Computed formation energy and density for a set of crystals of space group R-3m

Calculations with LDA, carried out in GPAW, gave the formation energy and density of 13 crystals of space group R-3m shown in the table.

```
crystal     formation energy (eV/atom)  density (g/cm³)
KLaS2                          -2.0248             3.71
Ga6O                           -0.3363             5.10
Ga4Ge                           0.1419             5.17
V2CO                           -1.3796             6.15
Ge2TeSe                        -0.1608             6.38
Zn2TeSe                        -0.2658             7.11
ZnHgS2                         -0.3798             7.83
La2ZnGaAg4                     -0.2140             8.49
Hf2NiRuSi2                     -0.3989             9.57
ZnPd                           -0.4252            10.44
TaMoC2                         -0.3147            12.08
AlPt                           -0.7929            12.82
Hf2CN                          -1.6389            13.71
```

The formation energy and the density did not show any consistent trend with respect to each other in this set. With 13.71 g/cm³, Hf2CN showed the highest density of all entries. At the other end, the density of KLaS2 was 3.71 g/cm³. The mean density was 10.65 g/cm³ among the 3 crystals that contain carbon and 7.66 g/cm³ among those that did not.